Below are mean nearest-neighbour distance and band gap of 13 single layers. They come from PBEsol calculations run in SIESTA.

| crystal | mean nearest-neighbour distance (Å) | band gap (eV) |
|---|---|---|
| BiSb3Te6 | 3.034 | 0.79 |
| CaHgCl4 | 2.702 | 3.00 |
| Ge4Te3Se | 2.674 | 0.77 |
| CaCdCl4 | 2.660 | 4.30 |
| TiSnSe4 | 2.603 | 0.00 |
| YScNb2Se12 | 2.596 | 0.00 |
| CaZnCl4 | 2.523 | 4.45 |
| TaS2 | 2.464 | 0.00 |
| WMo2Se2S4 | 2.427 | 1.75 |
| CrCoS2Br2 | 2.320 | 0.00 |
| Si | 2.262 | 0.00 |
| CdSn3O4 | 2.191 | 1.81 |
| GeBrN | 2.180 | 1.51 |

For the mean nearest-neighbour distance, GeBrN marks the low end of the table and BiSb3Te6 the high end. No clear pattern links the mean nearest-neighbour distance to the band gap in this set. Consider Ge4Te3Se and CaCdCl4. Their mean nearest-neighbour distance is almost equal, at 2.674 Å and 2.660 Å. Their band gap is not, at 0.77 eV and 4.30 eV.